# Calculated maximum atomic spin moments for crystals of three elements

The maximum atomic spin moments given here for 9 crystals of three elements were obtained by calculation, using MS2 as implemented in GPAW 26.7.0. Structural relaxation was done beforehand with PBE, and the values here were calculated on those structures. Unlike the other columns, the mean atomic mass was not calculated but taken from the formula of each crystal.

| crystal | structure | max. spin moment of an atom (μB) | mean atomic mass (u) |
|---|---|---|---|
| Ni2PBr | R3m | 1.093 | 57.1 |
| Ga2CuO4 | spinel | 0.669 | 38.1 |
| ZrMnO3 | R3c | 4.383 | 38.8 |
| TiInAs2 | P3m1 | 0.738 | 78.1 |
| Ti2CoCu | P4/nmm | 1.528 | 54.6 |
| CuGeO2 | P3m1 | 0.213 | 42.0 |
| ScFeGe | P-62m | 2.322 | 57.8 |
| Mn2ZnO4 | Imma | 4.192 | 34.2 |
| Mn3Zn4Cu | Im-3m | 3.549 | 61.2 |

Knowing the mean atomic mass of a crystal in this set does not tell you much about its maximum atomic spin moment.